Table of electron affinity, ionisation energy and band gap for films with (100) faces

For 7 films with (100) faces, the electron affinity, ionisation energy and band gap below were calculated with WC using Quantum ESPRESSO. The structures used here are those relaxed with r2SCAN.

| crystal | crystal structure | film | electron affinity (eV) | ionisation energy (eV) | band gap (eV) |
|---|---|---|---|---|---|
| HfSiO4(100) | P-42_1m | 6.7 Å | 4.21 | 7.773 | 3.6 |
| BiPO4(100) | Cmcm | 10.5 Å | 4.15 | 7.326 | 3.2 |
| Ge(100) | P4_32_12 | 14.8 Å, H-capped | 3.92 | 4.847 | 0.9 |
| Pb2SeS(100) | Pmn2_1 | 8.6 Å | 3.44 | 4.550 | 1.1 |
| CdPb2S3(100) | Immm | 8.0 Å | 3.40 | 4.677 | 1.3 |
| SrZrO3(100) | Pnma | 8.7 Å | 2.30 | 5.831 | 3.5 |
| K2HBrO(100) | P2_1/m | 19.0 Å | 1.08 | 4.479 | 3.4 |

The ionisation energy ranges from 4.479 eV for K2HBrO(100) to 7.773 eV for HfSiO4(100). Crystals with a larger electron affinity mostly have a higher ionisation energy. The tendency fails for Pb2SeS(100) compared with SrZrO3(100): electron affinity 3.44 eV against 2.30 eV, yet ionisation energy 4.550 eV against 5.831 eV, so its ionisation energy is lower despite its larger electron affinity. The ionisation energy averages 6.352 eV among the 4 crystals that contain oxygen and 4.691 eV among the others.